# Maximum shift of a host atom and outward shift of the neighbours for a set of palladium vacancies

For 6 palladium vacancies, we collect here the maximum shift of a host atom and outward shift of the neighbours as obtained from EAM calculations carried out in LAMMPS.

\begin{tabular}{lrrrr}
\hline
crystal & crystal structure & defect & max. shift of a host atom (Å) & mean outward shift of neighbours (Å) \\
\hline
CoNi9Pd2 & P4/mmm & Pd vacancy, cell of 47 atoms & 0.079 & -0.07 \\
CoPd & R-3m & Pd vacancy, cell of 31 atoms & 0.061 & -0.05 \\
MgPd3 & I4/mmm & Pd vacancy (site 2 of 3), cell of 31 atoms & 0.405 & -0.02 \\
PdPt2 & I4/mmm & Pd vacancy, cell of 26 atoms & 0.063 & -0.04 \\
Pd3Pt & Cu3Au type & Pd vacancy, cell of 31 atoms & 0.058 & -0.05 \\
Pd & I4/mmm & Pd vacancy, +1\% biaxial strain in the (001) plane, cell of 26 atoms & 0.020 & -0.02 \\
\hline
\end{tabular}

For these crystals, the maximum shift of a host atom and the outward shift of the neighbours appear to vary independently of one another. In terms of maximum shift of a host atom, the table spans from the Pd vacancy in Pd, at 0.020 Å, up to the Pd vacancy in MgPd3, at 0.405 Å.